The numbers below are calculated, not measured. They give minimum direct gaps for 8 crystals that contain sulfur, from DD-PBE0 runs in VASP 6.6.1. Before these runs, the structures were relaxed with a different method, r2SCAN+D3(BJ). The mean atomic mass is not a result of the runs. It comes from the formula.

| crystal | minimum direct gap (eV) | mean atomic mass (u) |
|---|---|---|
| H16C11S2 (P-1) | 4.12 | 7.32 |
| SO2 (Aea2) | 7.03 | 21.35 |
| GeS2 (CdI2 type) | 1.89 | 45.58 |
| GeS2 (P3_121) | 3.01 | 45.58 |
| GaS (R3m) | 2.76 | 50.89 |
| GaS (P6_3/mmc) | 2.86 | 50.89 |
| ZrHf3S8 (P-3m1) | 1.86 | 73.60 |
| ZrPt3S8 (P-3m1) | 1.39 | 77.75 |

For minimum direct gap, SO2 is at the top with 7.03 eV. ZrPt3S8 is at the bottom with 1.39 eV. If you sort by minimum direct gap, the mean atomic mass mostly drops as you go. A larger minimum direct gap tends to mean a lower mean atomic mass. GaS (P6_3/mmc) and GeS2 (CdI2 type) go against this. GaS (P6_3/mmc) has the larger minimum direct gap of the two (2.86 eV against 1.89 eV), but its mean atomic mass is higher: 50.89 u against 45.58 u.